We calculated the band gap and effective electron mass of 9 crystals that contain germanium with LAK, using VASP, and the results are collected in the following table. The crystal structures had previously been relaxed with r2SCAN. The values of the mean atomic mass derive from the formula of each crystal, not from the calculations.

| crystal | structure | band gap (eV) | electron mass (mₑ) | mean atomic mass (u) |
|---|---|---|---|---|
| Mg3Si2GeN6 | P31m | 1.7 | 0.3 | 23.81 |
| Si2GeSnO8 | Pm | 3.5 | 0.4 | 31.29 |
| Zr2TiGeO8 | Cm | 3.8 | 1.6 | 35.91 |
| HfSi2GeO8 | Pm | 2.8 | 0.7 | 36.27 |
| SiGeSn2O8 | Pmmm | 2.6 | 0.3 | 38.84 |
| La2MgGeO6 | P4/mmm | 3.7 | 0.6 | 47.07 |
| HfGeO4 | P-6m2 | 4.7 | 0.6 | 52.52 |
| Cs2GeSnBr6 | P4/mmm | 0.3 | 0.1 | 93.66 |
| CsGeI3 | P4/mbm | 0.5 | 0.1 | 117.25 |

The band gap ranges from 0.3 eV for Cs2GeSnBr6 to 4.7 eV for HfGeO4. Crystals with a larger band gap tend to have a larger effective electron mass as well. Not all crystals follow this pattern. The band gap is larger for La2MgGeO6 (3.7 eV) than for HfSi2GeO8 (2.8 eV), whereas the effective electron mass of La2MgGeO6 (0.6 mₑ) is smaller than that of HfSi2GeO8 (0.7 mₑ).